The table lists the minimum optical phonon frequency and density of 12 crystals that contain germanium, calculated with MACE-MPA-0+D3(BJ) in MACE 0.3.16.

| crystal | min. optical phonon at Γ (cm⁻¹) | density (g/cm³) |
|---|---|---|
| Ti3GeO8 (Cmmm) | 83.8 | 4.655 |
| Zn4Si3GeAs8 (P-4) | 61.1 | 4.849 |
| Rb2Ag2SiGeO6 (C2) | 21.1 | 4.980 |
| ZrSi2GeO8 (P2/m) | 150.5 | 5.074 |
| Mg2GeSnO6 (R3) | 199.4 | 5.326 |
| Si2GeSnO8 (Pmmm) | 109.8 | 5.483 |
| Zr3GeO8 (P-4m2) | −151.6 | 5.841 |
| GeSn3O8 (Cmmm) | 107.2 | 6.630 |
| GeSnBi4Se8 (Cm) | 35.8 | 7.210 |
| GeSnBi4Te8 (Cm) | 35.6 | 7.451 |
| ZrGePb2O6 (Pmm2) | 22.1 | 7.952 |
| RuGe (P2_13) | 124.3 | 10.184 |

Within this set, knowing the density of a crystal says little about its minimum optical phonon frequency.

Imaginary phonon frequencies are reported here with a negative sign. Wherever one appears, the structure is unstable in this form. Calculations of this kind cannot tell whether each of these crystals can be prepared, and some of them exist only on paper.